For 7 crystals of space group P4/nmm that contain oxygen, we calculated the mean nearest-neighbour distance, formation energy, effective electron mass and minimum direct gap with PBEsol, using VASP. The results are collected in the table below.

| crystal | mean nearest-neighbour distance (Å) | formation energy (eV/atom) | electron mass (mₑ) | minimum direct gap (eV) |
|---|---|---|---|---|
| LaIO | 2.73 | -2.966 | 0.75 | 3.217 |
| RbAgO | 2.21 | -0.261 | 0.64 | 0.706 |
| Na2InH4O4F | 1.37 | -1.510 | 0.53 | 3.184 |
| BaSrZrHfO6 | 2.23 | -3.431 | 0.47 | 3.363 |
| KLaGeO4 | 2.10 | -2.421 | 0.38 | 2.025 |
| Na2InH4IO4 | 1.45 | -1.332 | 0.37 | 3.116 |
| BaSrHfSnO6 | 2.22 | -2.902 | 0.31 | 2.470 |

The formation energy and the minimum direct gap broadly move in opposite directions: a higher formation energy usually goes with a smaller minimum direct gap. An example that departs from the trend is Na2InH4O4F. Its formation energy of -1.510 eV/atom lies above the -2.902 eV/atom of BaSrHfSnO6, yet its minimum direct gap is larger: 3.184 eV against 2.470 eV. The minimum direct gap ranges from 0.706 eV for RbAgO to 3.363 eV for BaSrZrHfO6.